This table contains 6 crystals of space group C2 with their minimum direct gap, lattice parameter a, formation energy and lattice parameter b, calculated with AM05 in SIESTA 5.4.2.

| crystal | minimum direct gap (eV) | a (Å) | formation energy (eV/atom) | b (Å) |
|---|---|---|---|---|
| AgAsO2 | 2.521 | 9.40 | -0.675 | 4.4770 |
| Ga3In5S8 | 0.976 | 10.80 | -0.461 | 6.4745 |
| Si2TeS3 | 2.098 | 10.41 | -0.455 | 5.6971 |
| Ga3In5Se8 | 0.799 | 11.21 | -0.452 | 6.7208 |
| Ga3In5Te8 | 0.409 | 11.77 | -0.250 | 7.0493 |
| Ga3In5P8 | 0.612 | 11.95 | -0.058 | 6.7001 |

In most cases, the larger the minimum direct gap, the smaller the lattice parameter b. Ga3In5Se8 and Ga3In5P8 do not follow this tendency. The minimum direct gap of Ga3In5Se8 is larger (0.799 eV vs. 0.612 eV), yet its lattice parameter b is larger than that of Ga3In5P8 (6.7208 Å vs. 6.7001 Å).